The following table gives the Debye temperature and basal-plane lattice thermal conductivity at 300 K for 11 crystals of space group R3m that contain arsenic. The values are results of PBEsol calculations run in the unnamed plane-wave code.

| crystal | elastic Debye temperature (K) | basal-plane lattice thermal conductivity at 300 K (W/(m K)) |
|---|---|---|
| B5SbAsP3 | 732 | 209.0 |
| B5SbAs3P | 658 | 305.2 |
| Al5SbAsP3 | 418 | 29.0 |
| Al7As6P | 397 | 51.0 |
| Ga5SbAsP3 | 346 | 22.2 |
| Al7Sb3As4 | 328 | 28.3 |
| Al5Sb4As | 295 | 28.8 |
| Al7Sb6As | 291 | 26.8 |
| CuGeAsSe | 269 | 14.7 |
| In5SbAsP3 | 248 | 10.4 |
| In7Sb2As4P | 221 | 9.0 |

Crystals with a higher Debye temperature tend to have a higher basal-plane lattice thermal conductivity at 300 K as well, although the relation is not strict. Against this tendency, Ga5SbAsP3 has a higher Debye temperature than Al5Sb4As (346 K and 295 K) but a lower basal-plane lattice thermal conductivity at 300 K (22.2 W/(m K) and 28.8 W/(m K)). The basal-plane lattice thermal conductivity at 300 K ranges from 9.0 W/(m K) for In7Sb2As4P to 305.2 W/(m K) for B5SbAs3P. These calculations do not establish that each of the crystals can be prepared, and some have so far been described only on paper.